This page collects the calculated band gaps of 12 crystals of three elements, obtained with PBE in SIESTA 5.4.2. Relaxation of the structures was done earlier with PBEsol, not with the method used here. The mean atomic mass is not a calculated result but follows from the formula.

| crystal | band gap (eV) | mean atomic mass (u) |
|---|---|---|
| Li7NbO6 (R3) | 3.8 | 17 |
| LuGaO3 (P6_3/mmc) | 2.4 | 59 |
| Mg2Zn3O5 (Imm2) | 1.6 | 32 |
| TiSi3C4 (P3m1) | 0.9 | 23 |
| ScB2N3 (Cmc2_1) | 0.8 | 18 |
| LiGaS2 (P3m1) | 0.7 | 35 |
| SrMnO3 (P6_3/mmc) | 0.4 | 38 |
| Si10Ge5Pb (P1) | 0.3 | 53 |
| TiNbMo2 (Heusler) | 0.0 | 83 |
| Al4CuPt (R-3m) | 0.0 | 61 |
| Zr2HfN3 (C2/c) | 0.0 | 67 |
| SrMg2Si2 (P-3m1) | 0.0 | 38 |

In most cases, a crystal with a larger band gap has a lower mean atomic mass. LuGaO3 goes against this: its band gap is larger than that of LiGaS2 (2.4 eV against 0.7 eV), yet its mean atomic mass is higher (59 u against 35 u). Crystals that contain oxygen (4 in the table) average 2.0 eV in band gap, the rest 0.3 eV.